For 6 sheets that contain indium, the layer spacing, work function, energy above the bulk and mean nearest-neighbour distance were calculated with PBE+D3(BJ), using VASP, and are given below.

```
crystal,form,layer spacing (Å),work function (eV),energy above the bulk (J/m²),mean nearest-neighbour distance (Å)
In3Te4,2 layers,13.369,5.0,0.457,2.94
AlInTe3,2 layers,10.091,5.0,0.353,2.75
InSbSe3,2 layers,9.277,5.4,0.409,2.77
InAsS4,2 layers,5.544,6.1,0.377,2.45
InSb,4 layers,4.805,4.6,0.870,2.99
InP,4 layers,4.236,5.6,0.864,2.68
```

Where the mean nearest-neighbour distance was larger, the work function was usually smaller. InSbSe3 and AlInTe3 went against this. With a mean nearest-neighbour distance of 2.77 Å, InSbSe3 exceeded AlInTe3, at 2.75 Å, yet the work function of InSbSe3 was 5.4 eV and thus larger than the 5.0 eV of AlInTe3. No crystal in the table had a work function above that of InAsS4, which was 6.1 eV, or below that of InSb, which was 4.6 eV.